# Record of band gap, density and lattice parameter a for crystals of space group P3m1 that contain iodine

This entry records the band gap, density and lattice parameter a of 11 crystals of space group P3m1 that contain iodine. The values came from rev-vdW-DF2 calculations run in Quantum ESPRESSO. The column for mean atomic mass came from the chemical formula alone, not from any calculation.

| crystal | band gap (eV) | density (g/cm³) | a (Å) | mean atomic mass (u) |
|---|---|---|---|---|
| BaIBr | 3.8 | 4.170 | 5.033 | 114.71 |
| CaPb2I6 | 2.3 | 5.342 | 4.536 | 135.10 |
| Ca3SnI8 | 2.1 | 4.308 | 4.467 | 104.51 |
| SnPb2I6 | 1.9 | 5.684 | 4.547 | 143.83 |
| ZnPb2I6 | 1.4 | 5.935 | 4.344 | 137.91 |
| HgPb2I6 | 1.2 | 6.262 | 4.473 | 152.93 |
| TiAsI | 0.8 | 5.450 | 3.746 | 83.23 |
| Ag2PbAsI | 0.4 | 7.455 | 4.472 | 124.95 |
| Ag2PbBiI | 0.2 | 8.084 | 4.687 | 151.76 |
| As4IN | 0.0 | 5.654 | 3.526 | 73.43 |
| P4IN | 0.0 | 3.629 | 3.199 | 44.13 |

The lattice parameter a ranged from 3.199 Å for P4IN up to 5.033 Å for BaIBr. The table showed a tendency for the lattice parameter a to be larger in crystals whose mean atomic mass was higher.

Against this tendency, the lattice parameter a of HgPb2I6 (4.473 Å) was smaller than that of BaIBr (5.033 Å), even though HgPb2I6 had the higher mean atomic mass (152.93 u against 114.71 u). The mean lattice parameter a was 4.510 Å among the 6 crystals that contain lead and 3.994 Å among the rest.